## Computed bulk modulus, Debye temperature, longitudinal speed of sound and mean nearest-neighbour distance for a set of crystals of space group Pmm2

The following table reports the bulk modulus, Debye temperature, longitudinal speed of sound and mean nearest-neighbour distance of 12 crystals of space group Pmm2. All values were computed at the PET-OMat-S level with UPET.

| crystal | bulk modulus (GPa) | elastic Debye temperature (K) | longitudinal speed of sound (km/s) | mean nearest-neighbour distance (Å) |
|---|---|---|---|---|
| ScHf2V | 78.0 | 186.46 | 3.4 | 2.9848 |
| In8Sb3As5 | 43.0 | 208.79 | 3.7 | 2.7244 |
| MgCdSeS | 48.8 | 232.15 | 4.3 | 2.5373 |
| AlGaTeS2 | 24.6 | 250.80 | 3.7 | 2.3654 |
| Fe8Co4NiPd3 | 105.6 | 269.98 | 4.1 | 2.5213 |
| Ni6MoSn | 193.2 | 390.01 | 5.5 | 2.5227 |
| Fe3CoNi5Pt3 | 146.3 | 390.23 | 4.7 | 2.5877 |
| CoCu | 169.9 | 402.13 | 5.4 | 2.4769 |
| Co4Ni3Cu5 | 176.7 | 409.96 | 5.5 | 2.4756 |
| Fe2Ni5Pt | 147.7 | 430.10 | 5.1 | 2.5084 |
| Zr3HfC2N2 | 231.5 | 612.30 | 7.2 | 2.2963 |
| W3Mo5N8 | 367.1 | 638.53 | 7.4 | 2.1681 |

As a rule, though not without exceptions, crystals whose mean nearest-neighbour distance is larger have a lower Debye temperature. An exception is Fe3CoNi5Pt3: its mean nearest-neighbour distance (2.5877 Å) is larger than that of AlGaTeS2 (2.3654 Å), yet its Debye temperature (390.23 K) is higher than that of AlGaTeS2 (250.80 K). Among the crystals considered, ScHf2V has the largest mean nearest-neighbour distance (2.9848 Å) and W3Mo5N8 the smallest (2.1681 Å). Despite a similar mean nearest-neighbour distance, 2.5373 Å for MgCdSeS and 2.5084 Å for Fe2Ni5Pt, the two crystals differ considerably in Debye temperature: 232.15 K and 430.10 K.